# Maximum gap near the Fermi level, maximum atomic spin moment and distance to the site's neighbours for a set of point defects in crystals that contain oxygen

For 12 point defects in crystals that contain oxygen, we calculated the maximum gap near the Fermi level, maximum atomic spin moment and distance to the site's neighbours with r2SCAN, using VASP. The results are collected in the table below.

| crystal | crystal structure | defect | max. gap near the Fermi level (eV) | max. spin moment of an atom (μB) | mean distance to neighbours (Å) |
|---|---|---|---|---|---|
| CsSbP2O8 | P-3 | 4.17% N | 2.638 | 0.584 | 1.582 |
| LiV2O5 | Pnma | Mo-doped, cell of 32 atoms | 1.653 | 1.413 | 1.790 |
| TaPO5 | C2/c | Sn-doped, cell of 28 atoms | 2.757 | 0.695 | 1.922 |
| Mn2CrO4 | C2/c | N-doped, cell of 28 atoms | 0.648 | 4.372 | 1.970 |
| ZnSnO3 | R3c | V-doped, cell of 40 atoms | 1.726 | 1.042 | 1.974 |
| Mg2SiO4 | P-3m1 | 25% In | 4.234 | 0.238 | 2.029 |
| ZrO2 | P4_2/nmc | 12.5% Ag | 3.211 | 0.282 | 2.081 |
| BaTiO3 | P4mm | 25% Mg | 2.746 | 0.173 | 2.110 |
| Al2O3 | R-3c | Au-doped, cell of 40 atoms | 3.292 | 0.909 | 2.133 |
| ZrHfO4 | Pc | 6.25% N | 2.869 | 0.510 | 2.242 |
| Zr3HfO8 | I-42m | 8.33% Y | 4.628 | 0.056 | 2.248 |
| Li2O | antifluorite | P-doped, cell of 48 atoms | 3.685 | 0.329 | 2.271 |

In most cases, the crystal with the larger distance to the site's neighbours also has the larger maximum gap near the Fermi level. An example that does not fit is ZrHfO4 with 6.25% N, whose distance to the site's neighbours (2.242 Å) is larger than that of Mg2SiO4 with 25% In (2.029 Å), although its maximum gap near the Fermi level (2.869 eV) is smaller than that of Mg2SiO4 with 25% In (4.234 eV). At the top of the range in distance to the site's neighbours sits P-doped Li2O with 2.271 Å, and at the bottom CsSbP2O8 with 4.17% N with 1.582 Å.